For 15 films with (001) faces, the work function, density of states near the Fermi level and surface energy were calculated with PBE, using GPAW 26.7.0, and are listed in the table.

| crystal | crystal structure | film | work function (eV) | DOS within 0.2 eV of the Fermi level (states/eV per atom) | surface energy (J/m²) |
|---|---|---|---|---|---|
| KNiS2(001) | C2/c | 5.1 Å | 4.8 | 1.442 | 0.4 |
| Ti2Ag(001) | I4/mmm | 18.1 Å | 3.9 | 1.328 | 2.7 |
| VNi2(001) | Immm | 11.4 Å | 4.9 | 1.259 | 2.7 |
| W5Mo2(001) | C2/m | 5.3 Å | 3.8 | 1.149 | 3.4 |
| Fe2CoNi(001) | Cmcm | 8.2 Å | 4.7 | 0.904 | 2.0 |
| VAs(001) | Pnma | 6.3 Å | 4.7 | 0.851 | 1.5 |
| Ti2N(001) | I4_1/amd | 6.7 Å | 3.5 | 0.706 | 1.9 |
| Ni3Bi4(001) | C2/m | 16.6 Å | 4.1 | 0.560 | 0.4 |
| Sn(001) | I4_1/amd | 12.1 Å | 4.0 | 0.534 | 0.4 |
| ZrSi2(001) | Cmcm | 7.4 Å | 4.3 | 0.403 | 1.5 |
| TaNb2C3(001) | Immm | 9.5 Å | 3.8 | 0.397 | 2.9 |
| ZrSi(001) | Cmcm | 13.2 Å | 3.6 | 0.367 | 1.8 |
| AgAs2(001) | Pnnm | 11.3 Å | 4.2 | 0.332 | 0.6 |
| Ag(001) | fcc | 8.3 Å | 4.2 | 0.283 | 0.8 |
| TaB(001) | rock salt | 18.4 Å | 4.8 | 0.187 | 2.2 |

No clear trend links the surface energy to the work function in the data shown.